# Mean nearest-neighbour distance, transverse speed of sound and Poisson's ratio, crystals that contain indium

The table lists mean nearest-neighbour distance, transverse speed of sound and Poisson's ratio for 14 crystals that contain indium. All values are calculated with MACE-MPA-0 in MACE.

```
crystal      structure  mean nearest-neighbour distance (Å)  transverse speed of sound (km/s)  Poisson's ratio
ScGa3In2N6          Cm                                 2.01                             3.206            0.290
GaIn2P3           P3m1                                 2.49                             2.664            0.303
InBAsP          Pmn2_1                                 2.15                             2.394            0.310
In2AsP            P3m1                                 2.61                             2.240            0.314
Al3InS6             R3                                 2.41                             3.336            0.315
AlGa4In3O12         R3                                 1.97                             3.426            0.316
In4Sb3As         P-43m                                 2.77                             1.814            0.318
Ti2InCu         I4/mmm                                 2.84                             2.500            0.323
Y2Sc2AlInP6       P2/m                                 2.70                             2.937            0.326
Al4In2As3N3         Cm                                 2.09                             2.745            0.333
In3Cu4Sn          Pmm2                                 2.63                             1.477            0.376
SrLiIn3P4        P-43m                                 2.59                             1.892            0.380
InCuAu2           Pmmm                                 2.90                             1.120            0.423
Ga3In5Ir4        P-43m                                 2.69                             0.967            0.452
```

Of all entries, InCuAu2 has the largest mean nearest-neighbour distance and AlGa4In3O12 the smallest mean nearest-neighbour distance, with 2.90 Å and 1.97 Å. On the whole, the larger the mean nearest-neighbour distance, the lower the transverse speed of sound. For Ti2InCu the mean nearest-neighbour distance is larger than for In3Cu4Sn (2.84 Å, 2.63 Å), but the transverse speed of sound is higher (2.500 km/s, 1.477 km/s). Despite close mean nearest-neighbour distance values of 2.70 Å and 2.69 Å, Y2Sc2AlInP6 and Ga3In5Ir4 differ clearly in transverse speed of sound: 2.937 km/s and 0.967 km/s.